For 10 crystals that contain gallium, the band gaps given here come from PBE calculations run in GPAW 26.7.0. Before these calculations, all structures had been relaxed with PBEsol. The formula alone fixes the mean atomic mass, so this column is not a computed result.

| crystal | band gap (eV) | mean atomic mass (u) |
|---|---|---|
| LuAl2GaO6 (Cm) | 3.34 | 39 |
| Y3Sc2GaN6 (Cm) | 0.44 | 43 |
| GaBiO3 (R-3) | 2.98 | 65 |
| GaIn2P3 (I-4m2) | 0.90 | 65 |
| Al5GaSb3As3 (Pm) | 0.61 | 66 |
| GaSbAsP (R3m) | 0.00 | 74 |
| AlGa3BiAs3 (Pm) | 0.00 | 84 |
| GaAlSb2 (R-3m) | 0.00 | 85 |
| LaGa2 (P6/mmm) | 0.00 | 93 |
| GaInPt (half-Heusler) | 0.00 | 127 |

Crystals with a larger band gap mostly have a lower mean atomic mass, though not without exception. Compare GaBiO3 with Y3Sc2GaN6: the band gap is 2.98 eV against 0.44 eV, while the mean atomic mass is 65 u against 43 u, so the mean atomic mass of GaBiO3 is higher despite its larger band gap.

Calculations with PBE usually underestimate band gaps compared with measurement.